A comparison of minimum direct gap, density and lattice parameter a across crystals of space group I-42m that contain selenium

Here we consider 6 crystals of space group I-42m that contain selenium and report their minimum direct gap, density and lattice parameter a, which were calculated at the PBE0 level with VASP. The mean atomic mass is not a result of the calculations but follows directly from the chemical formula.

| crystal | minimum direct gap (eV) | density (g/cm³) | mean atomic mass (u) | a (Å) |
|---|---|---|---|---|
| In4GeSb2Se | 0.76 | 5.50 | 106.80 | 6.36 |
| NaMg2AlSe4 | 4.21 | 3.26 | 51.81 | 6.25 |
| Mg2AlAgSe4 | 3.57 | 4.07 | 62.42 | 5.99 |
| Al4GeSb2Se | 1.97 | 3.94 | 62.88 | 5.95 |
| Ga4GeSb2Se | 1.20 | 5.30 | 84.25 | 5.95 |
| LiMg2AlSe4 | 4.51 | 3.34 | 49.80 | 5.92 |

Arranged by increasing mean atomic mass, the crystals stand in order of decreasing minimum direct gap, with no exceptions.